The unnamed code was used with HSE06 to calculate the net spin moments per atom of the 6 crystals that contain ruthenium tabulated below. The crystal structures had been relaxed beforehand with r2SCAN, not with the method used for these calculations. Unlike the other columns, the mean atomic mass comes straight from the composition and involves no calculation of the crystal.

<table>
<tr><th>crystal</th><th>net moment per atom (μB)</th><th>mean atomic mass (u)</th></tr>
<tr><td>LaAl2RuO6 (R32)</td><td>0.50</td><td>38.99</td></tr>
<tr><td>Ba2HfRuO6 (P4/mmm)</td><td>0.21</td><td>65.02</td></tr>
<tr><td>CaRuO3 (Pnma)</td><td>0.40</td><td>37.83</td></tr>
<tr><td>Ba2TiRuO6 (P4/mmm)</td><td>0.20</td><td>51.96</td></tr>
<tr><td>SrRuO3 (cubic perovskite)</td><td>0.40</td><td>47.34</td></tr>
<tr><td>Ba2ZrRuO6 (P4/mmm)</td><td>0.21</td><td>56.29</td></tr>
</table>

Across the set, net spin moment per atom ranges from 0.20 μB for Ba2TiRuO6 to 0.50 μB for LaAl2RuO6. There is a broad tendency for a higher mean atomic mass to go with a smaller net spin moment per atom. The trend does not hold for Ba2HfRuO6 and Ba2TiRuO6. Although Ba2HfRuO6 has the higher mean atomic mass of the two (65.02 u versus 51.96 u), its net spin moment per atom of 0.21 μB is larger than that of Ba2TiRuO6 (0.20 μB). Of the crystals in the table, 3 contain barium. Their mean net spin moment per atom is 0.21 μB, whereas the others average 0.43 μB.